This table contains 11 crystals that contain indium. For each, the mean nearest-neighbour distance, effective electron mass, band gap and formation energy were calculated with PBEsol in VASP 6.6.1.

```
crystal         structure  mean nearest-neighbour distance (Å)  electron mass (mₑ)  band gap (eV)  formation energy (eV/atom)
GaInBi2O6           P-6m2                                 2.09               0.381           1.28                     −1.4674
GaInSn2O6              R3                                 2.07               1.000           0.84                     −1.5530
Sc2Ga3InN6             R3                                 1.99               0.204           1.90                     −0.8311
Al3Ga2In3As6P2         Pm                                 2.45               0.063           0.74                     −0.3166
AlInB2O6              R-3                                 1.52               0.616           4.05                     −2.4875
YGa2InN4              I-4                                 2.02               0.202           1.31                     −0.6451
Al3GaIn2Sb2As4         Cm                                 2.52               0.043           0.49                     −0.2318
ScAl4Ga2InP8           Pm                                 2.38               0.598           1.02                     −0.4986
AlIn4AsP4             R3m                                 2.50               0.056           0.50                     −0.2498
ScAl5In2N8           P2/m                                 2.08               0.499           2.13                     −0.9852
Lu3Al4InO12            R3                                 1.94               0.439           3.23                     −3.1128
```

The effective electron mass ranges from 0.043 mₑ for Al3GaIn2Sb2As4 to 1.000 mₑ for GaInSn2O6. Ordering the crystals by formation energy shows that the effective electron mass is generally smaller where the formation energy is higher. ScAl4Ga2InP8 and GaInBi2O6 depart from this tendency. The formation energy of ScAl4Ga2InP8 is higher (−0.4986 eV/atom against −1.4674 eV/atom), but its effective electron mass is larger (0.598 mₑ against 0.381 mₑ). Splitting the table gives 3 crystals that contain arsenic, with a mean effective electron mass of 0.054 mₑ. The other crystals average 0.492 mₑ.